## Comparing elastic constant C12, elastic constant C13, elastic constant C44 and volume per atom across crystals that contain indium

The table lists the elastic constant C12, elastic constant C13, elastic constant C44 and volume per atom of 6 crystals that contain indium. All values were calculated with LDA in the unnamed plane-wave code.

```
crystal   structure  C12 (GPa)  C13 (GPa)  C44 (GPa)  volume per atom (Å³)
AlInO3          R3c     167.23        101        100                  9.90
ScInN2         P3m1     148.56        126         69                 14.11
Y2ScInN4       R-3m     115.46        105        100                 12.74
InP        wurtzite      52.38         39         28                 24.71
InMo3S3      P6_3/m      18.50         34         29                 18.46
InPS4           I-4      10.09         26         22                 22.58
```

The volume per atom and the elastic constant C44 tend to move in opposite directions. A crystal with a larger volume per atom usually has a lower elastic constant C44. Compare InP with InPS4. The volume per atom is larger for InP (24.71 Å³) than for InPS4 (22.58 Å³). But the elastic constant C44 of InP (28 GPa) is higher than that of InPS4 (22 GPa). InP has the largest volume per atom in the table, at 24.71 Å³. AlInO3 has the smallest volume per atom, at 9.90 Å³.